# Maximum atomic spin moment and density of states near the Fermi level in platinum-doped crystals that contain iron from calculations

This table lists the maximum atomic spin moment and density of states near the Fermi level of 6 platinum-doped crystals that contain iron. The values were calculated with r2SCAN in the unnamed plane-wave code. A relaxation with PBE was done first. The calculations here use the resulting structures.

\begin{tabular}{lrrrr}
\hline
crystal & crystal structure & defect & max. spin moment of an atom (μB) & DOS within 0.4 eV of the Fermi level (states/eV per atom) \\
\hline
FeNi3 & I4/mmm & Pt-doped, cell of 32 atoms & 3.20 & 0.823 \\
FeNi2 & I4/mmm & Pt-doped, cell of 27 atoms & 3.05 & 0.779 \\
FeRuBi2O6 & R3 & Pt-doped, cell of 40 atoms & 3.70 & 0.300 \\
HfFe2 & cubic Laves & Pt-doped, cell of 24 atoms & 2.47 & 0.535 \\
FeNi4 & I4/m & Pt-doped, cell of 30 atoms & 3.16 & 0.940 \\
Fe & bcc & Pt-doped, cell of 32 atoms & 2.83 & 0.643 \\
\hline
\end{tabular}

Pt-doped FeNi4 has a density of states near the Fermi level of 0.940 states/eV per atom. This is the highest density of states near the Fermi level in the table. Pt-doped FeRuBi2O6 has the lowest density of states near the Fermi level, at 0.300 states/eV per atom. There is no obvious pattern linking the density of states near the Fermi level to the maximum atomic spin moment in these data. I split the table into two groups. The 3 crystals that contain nickel have a mean density of states near the Fermi level of 0.847 states/eV per atom. For the rest, the mean is 0.493 states/eV per atom.